### Calculated defect formation energy and outward shift of the neighbours for silicon vacancies

Below are defect formation energy and outward shift of the neighbours of 6 silicon vacancies. All values were calculated with PBE+D3(BJ) using VASP.

```
crystal     crystal structure                                      defect  defect formation energy (eV)  mean outward shift of neighbours (Å)
MgSiO3                    R3c                Si vacancy, cell of 39 atoms                         13.30                                   0.2
SiC                    P6_3mc  Si vacancy (site 2 of 2), cell of 31 atoms                          7.10                                   0.2
ZnSiN2                    R3m                Si vacancy, cell of 27 atoms                          5.37                                   0.5
SiSnS4                  P-4m2                Si vacancy, cell of 23 atoms                          5.20                                  -0.3
Be2SiGeAs4                I-4                Si vacancy, cell of 39 atoms                          3.54                                  -0.2
SiP2                     Pbam  Si vacancy (site 2 of 2), cell of 47 atoms                          2.15                                  -0.6
```

The defect formation energy ranges from 2.15 eV for the Si vacancy in SiP2 to 13.30 eV for the Si vacancy in MgSiO3. Where the defect formation energy is higher, the outward shift of the neighbours is usually larger too. Counterexample: the Si vacancy in MgSiO3, defect formation energy 13.30 eV, outward shift of the neighbours 0.2 Å, against the Si vacancy in ZnSiN2, defect formation energy 5.37 eV, outward shift of the neighbours 0.5 Å. The defect formation energy is higher for the Si vacancy in MgSiO3, the outward shift of the neighbours smaller.

Energies are given for neutral defects, with atoms exchanged with the pure elements.